I calculated the maximum gap near the Fermi level and maximum shift of a host atom of 9 point defects in crystals that contain oxygen with r2SCAN, using the unnamed code, and the values are collected in the table below.

\begin{tabular}{lrrrr}
\hline
crystal & crystal structure & defect & max. gap near the Fermi level (eV) & max. shift of a host atom (Å) \\
\hline
MgZnO2 & R-3m & O vacancy, cell of 63 atoms & 2.40 & 0.2 \\
MnSnO3 & R-3 & Mn vacancy, cell of 39 atoms & 0.64 & 0.2 \\
Sr4SnO6 & R-3c & H interstitial, cell of 45 atoms & 3.64 & 0.3 \\
ZnCdO2 & Cm & Cd vacancy, +3\% biaxial strain in the (10-10) plane, cell of 35 atoms & 0.28 & 0.3 \\
ZnBe5O6 & Cm & Be vacancy (site 5 of 5), cell of 35 atoms & 5.06 & 0.3 \\
Zn5CdO6 & P3m1 & O vacancy (site 6 of 6), cell of 35 atoms & 0.61 & 0.3 \\
ThO2 & Pnma & Th vacancy, cell of 23 atoms & 3.19 & 0.5 \\
Mg2ZnCdO4 & P4/mmm & F interstitial, cell of 33 atoms & 1.56 & 1.2 \\
LuAsO4 & I4\_1/amd & As vacancy, cell of 47 atoms & 2.08 & 1.8 \\
\hline
\end{tabular}

Maximum gap near the Fermi level and maximum shift of a host atom don't seem to be connected here in any obvious way. The maximum gap near the Fermi level ranges from 0.28 eV for the Cd vacancy in ZnCdO2 up to 5.06 eV for the Be vacancy in ZnBe5O6.